Here are 9 point defects in crystals that contain silicon. For each I give the density of states near the Fermi level, defect formation energy and maximum shift of a host atom as I calculated them at the r2SCAN level with the unnamed plane-wave code.

| crystal | crystal structure | defect | DOS within 0.4 eV of the Fermi level (states/eV per atom) | defect formation energy (eV) | max. shift of a host atom (Å) |
|---|---|---|---|---|---|
| Al7Si | P4/mmm | Al-on-Si antisite, cell of 32 atoms | 0.36 | -0.6 | 0.04 |
| Si5Ge5Pb2 | P3m1 | Si vacancy (site 5 of 5), cell of 35 atoms | 0.19 | -0.3 | 0.49 |
| Si9GeSn4 | R3m | Sn vacancy (site 2 of 4), cell of 41 atoms | 0.16 | -0.2 | 0.56 |
| LiRh2Si2 | P4/mbm | Li-on-Si antisite, cell of 30 atoms | 0.23 | -0.2 | 0.20 |
| Ti3TaSi8 | Cm | Si vacancy (site 1 of 6), cell of 23 atoms | 0.27 | 0.1 | 0.30 |
| PdPtSiGe | Pmc2_1 | Ge vacancy, cell of 31 atoms | 0.24 | 0.7 | 0.13 |
| Ti3TaSi4 | Pmmm | Ti vacancy (site 1 of 3), cell of 31 atoms | 0.54 | 2.0 | 0.19 |
| ZrTiSi2 | Pmc2_1 | Ti vacancy, cell of 31 atoms | 0.42 | 3.5 | 0.06 |
| TaWSi4 | C2/m | W vacancy, cell of 35 atoms | 0.28 | 4.1 | 0.10 |

There is a loose tendency for crystals with a higher density of states near the Fermi level to have a smaller maximum shift of a host atom. The Ti vacancy in Ti3TaSi4 and the Al-on-Si antisite in Al7Si don't fit the trend. Although the Ti vacancy in Ti3TaSi4 has the higher density of states near the Fermi level (0.54 states/eV per atom versus 0.36 states/eV per atom), its maximum shift of a host atom is larger: 0.19 Å against 0.04 Å. For the 3 crystals that contain titanium I get a mean density of states near the Fermi level of 0.41 states/eV per atom, against 0.24 states/eV per atom for all the others. The density of states near the Fermi level ranges from 0.16 states/eV per atom for the Sn vacancy in Si9GeSn4 up to 0.54 states/eV per atom for the Ti vacancy in Ti3TaSi4. All defects here are neutral. I computed their energies with atoms exchanged with the pure elements.